# Outward shift of the neighbours, defect formation energy and maximum shift of a host atom of point defects in crystals that contain nickel

The table below lists 10 point defects in crystals that contain nickel with their outward shift of the neighbours, defect formation energy and maximum shift of a host atom, all of them calculated with PBE in the unnamed plane-wave code.

| crystal | crystal structure | defect | mean outward shift of neighbours (Å) | defect formation energy (eV) | max. shift of a host atom (Å) |
|---|---|---|---|---|---|
| NiSi | Pnma | Si-on-Ni antisite, cell of 32 atoms | 0.05 | 3.8 | 0.151 |
| Co2NiSi6 | Immm | Si-on-Co antisite, cell of 36 atoms | 0.13 | 3.1 | 0.142 |
| Co3Ni3P4 | Pmm2 | P-on-Co antisite (site 2 of 2), cell of 30 atoms | -0.01 | 2.7 | 0.303 |
| Ni3PtSi4 | Pmc2_1 | Ni vacancy (site 1 of 3), cell of 31 atoms | -0.13 | 2.0 | 0.258 |
| Ni2Si | antifluorite | Ni vacancy, cell of 23 atoms | -0.08 | 1.5 | 0.080 |
| NiCu2 | I4/mmm | Ni vacancy, cell of 26 atoms | -0.02 | 1.3 | 0.049 |
| LaYNi2C4 | Pmm2 | La-on-Y antisite, cell of 32 atoms | 0.07 | 0.3 | 0.139 |
| MnNiP | P-62m | Mn-on-Ni antisite, cell of 27 atoms | -0.02 | -0.1 | 0.029 |
| CoNiSi4 | R-3m | Co-on-Ni antisite, cell of 48 atoms | -0.03 | -0.4 | 0.041 |
| MnCoNi6 | P4/mmm | Mn-on-Co antisite, cell of 32 atoms | 0.03 | -0.5 | 0.028 |

There is a tendency here: where the defect formation energy is higher, the maximum shift of a host atom is usually larger too. The tendency does not hold for every pair. The Si-on-Ni antisite in NiSi has the higher defect formation energy (3.8 eV against 2.7 eV for the P-on-Co antisite in Co3Ni3P4), yet its maximum shift of a host atom of 0.151 Å is smaller than that of the P-on-Co antisite in Co3Ni3P4, at 0.303 Å. Of all the crystals here, the maximum shift of a host atom is largest for the P-on-Co antisite in Co3Ni3P4 (0.303 Å) and smallest for the Mn-on-Co antisite in MnCoNi6 (0.028 Å).

We treat the defects as neutral, and the energies refer to exchanging atoms with the pure elements.